This table holds calculated mean nearest-neighbour distance and band gap for 6 crystals that contain magnesium. The calculations used LDA and were run in Quantum ESPRESSO.

```
crystal           mean nearest-neighbour distance (Å)  band gap (eV)
CaMg2 (P6_3/mmc)                                 3.18            0.0
MgTl3 (P6_3/mmc)                                 3.26            0.0
CaMg2As2 (P-3m1)                                 2.69            1.1
MgTe (R3m)                                       2.76            2.4
MgAu (CsCl type)                                 2.79            0.0
Mg4Te3Se (Cm)                                    2.65            2.0
```

The band gap and the mean nearest-neighbour distance tend to move in opposite directions in this table. The tendency does not hold for MgTe and CaMg2As2. Here MgTe has the larger band gap, 2.4 eV against 1.1 eV, but a larger mean nearest-neighbour distance, 2.76 Å against 2.69 Å.